The table lists the longitudinal speed of sound, transverse speed of sound, volume per atom and Young's modulus of 15 crystals of two elements, calculated with r2SCAN in the unnamed plane-wave code.

| crystal | structure | longitudinal speed of sound (km/s) | transverse speed of sound (km/s) | volume per atom (Å³) | Young's modulus (GPa) |
|---|---|---|---|---|---|
| SiSn | P2_1 | 4.66 | 2.873 | 24.21 | 99 |
| Ga2Au | CdI2 type | 3.04 | 1.389 | 17.92 | 55 |
| ZrW | Cmmm | 4.38 | 1.961 | 18.45 | 131 |
| AcN | wurtzite | 3.60 | 1.496 | 24.95 | 50 |
| FeS2 | Pnnm | 8.27 | 5.259 | 13.48 | 316 |
| Ta2Pt | I4/mcm | 4.78 | 2.540 | 17.56 | 295 |
| MoAs | NiAs type | 6.36 | 3.728 | 16.17 | 302 |
| GeSe | R3m | 3.40 | 2.027 | 23.74 | 53 |
| SnC7 | P-43m | 10.25 | 6.236 | 8.09 | 488 |
| AlAg | P-3m1 | 4.52 | 2.088 | 16.54 | 81 |
| RbF | rock salt | 3.56 | 1.909 | 22.38 | 37 |
| Sc2O3 | R-3c | 8.87 | 4.773 | 11.68 | 232 |
| IrGe | Pnma | 4.44 | 2.226 | 15.65 | 186 |
| Rh2O3 | R-3c | 7.10 | 3.758 | 10.58 | 294 |
| ReGe2 | C2/m | 5.23 | 3.037 | 16.10 | 262 |

The volume per atom broadly decreases as the longitudinal speed of sound increases across the table. The trend does not hold for SiSn relative to Ga2Au. The longitudinal speed of sound is higher for SiSn (4.66 km/s) than for Ga2Au (3.04 km/s), while the volume per atom is larger for SiSn (24.21 Å³) than for Ga2Au (17.92 Å³).